**Fermi velocity, volume per atom and density of crystals that contain tantalum**

We look at 9 crystals that contain tantalum. The table gives their Fermi velocity, volume per atom and density. The values were calculated in CP2K with rev-vdW-DF2.

| crystal | structure | mean Fermi velocity (×10⁵ m/s) | volume per atom (Å³) | density (g/cm³) |
|---|---|---|---|---|
| TaC | rock salt | 9.9 | 11.0 | 14.563 |
| TaC | zinc blende | 7.0 | 13.9 | 11.541 |
| TaPd2 | Immm | 5.2 | 15.7 | 13.903 |
| TaWN2 | Pmm2 | 5.1 | 10.5 | 15.592 |
| TaVC2 | R-3m | 4.9 | 10.1 | 10.560 |
| TaAsCl | R3m | 3.5 | 19.9 | 8.093 |
| TiTa | WC type | 3.1 | 17.8 | 10.690 |
| TaTeS | R3m | 2.3 | 23.4 | 8.064 |
| TaNF | P3m1 | 2.1 | 13.4 | 8.860 |

Crystals with a higher density mostly have a higher Fermi velocity as well. TaWN2 has a higher density than TaC (zinc blende) (15.592 g/cm³ against 11.541 g/cm³). Yet its Fermi velocity is lower: 5.1 ×10⁵ m/s against 7.0 ×10⁵ m/s. The Fermi velocity ranges from 2.1 ×10⁵ m/s for TaNF to 9.9 ×10⁵ m/s for TaC (rock salt). On average, the Fermi velocity is 7.3 ×10⁵ m/s for the crystals that contain carbon, of which there are 3. It is 3.5 ×10⁵ m/s for the rest.